Calculated bulk moduli of crystals with the rock-salt structure

For this exercise we took 6 crystals with the rock-salt structure and calculated their bulk moduli with HSE06, using the unnamed plane-wave code. The results are in the table. Unlike the other columns, the mean atomic mass needed no calculation. We worked it out from the formula.

\begin{tabular}{lrr}
\hline
crystal & bulk modulus (GPa) & mean atomic mass (u) \\
\hline
NaBr & 20 & 51.4 \\
LaTe & 60 & 133.3 \\
LaSe & 75 & 108.9 \\
LaS & 87 & 85.5 \\
LaN & 135 & 76.5 \\
ZrN & 273 & 52.6 \\
\hline
\end{tabular}

We also compared the bulk modulus with the mean atomic mass, but in this table the two showed no clear relation. For the series LaS 87 GPa, LaSe 75 GPa, LaTe 60 GPa, we replaced one element by the next one down its group. The bulk modulus went down at every step. The bulk modulus was highest for ZrN at 273 GPa and lowest for NaBr at 20 GPa.